Table of maximum shift of a host atom and outward shift of the neighbours for point defects in crystals that contain arsenic

Quantum ESPRESSO 7.5 calculations with PBEsol gave the maximum shift of a host atom and outward shift of the neighbours of the 10 point defects in crystals that contain arsenic in the table.

| crystal | crystal structure | defect | max. shift of a host atom (Å) | mean outward shift of neighbours (Å) |
|---|---|---|---|---|
| NaZnAs | P4/nmm | Na-on-As antisite, +2.25% biaxial strain in the (001) plane, cell of 24 atoms | 0.52 | -0.15 |
| K2Be2AsP | P-6m2 | Be-on-As antisite, cell of 24 atoms | 0.01 | 0.01 |
| InAs | wurtzite | As vacancy, +2% biaxial strain in the (0001) plane, cell of 35 atoms | 0.71 | -0.18 |
| AlInAsP | R3m | As-on-In antisite, cell of 28 atoms | 0.10 | -0.01 |
| In2AsP | Cm | In-on-As antisite (site 3 of 3), cell of 24 atoms | 0.20 | 0.11 |
| AlIn3As2P2 | Pm | Al vacancy, cell of 31 atoms | 0.39 | -0.19 |
| Al2GaAsP2 | P3m1 | P-on-As antisite, cell of 24 atoms | 0.07 | -0.06 |
| TiCoAs | half-Heusler | Ti vacancy, cell of 23 atoms | 0.04 | -0.04 |
| GaB5As6 | Pmm2 | Ga-on-As antisite (site 3 of 4), cell of 24 atoms | 0.06 | 0.05 |
| Al5In2AsP6 | R3m | Al vacancy (site 5 of 5), cell of 41 atoms | 2.19 | -0.63 |

The In-on-As antisite in In2AsP has the largest outward shift of the neighbours in the table (0.11 Å), and the Al vacancy in Al5In2AsP6 has the smallest outward shift of the neighbours (-0.63 Å). Sorting by maximum shift of a host atom roughly reverses the order by outward shift of the neighbours, with smaller outward shifts of the neighbours mostly among crystals of larger maximum shift of a host atom. The tendency fails for the In-on-As antisite in In2AsP compared with the Ti vacancy in TiCoAs. Its maximum shift of a host atom is larger (0.20 Å against 0.04 Å), but its outward shift of the neighbours is larger (0.11 Å against -0.04 Å). If the table is split, the 4 crystals that contain aluminium come to a mean outward shift of the neighbours of -0.22 Å, the rest to -0.03 Å.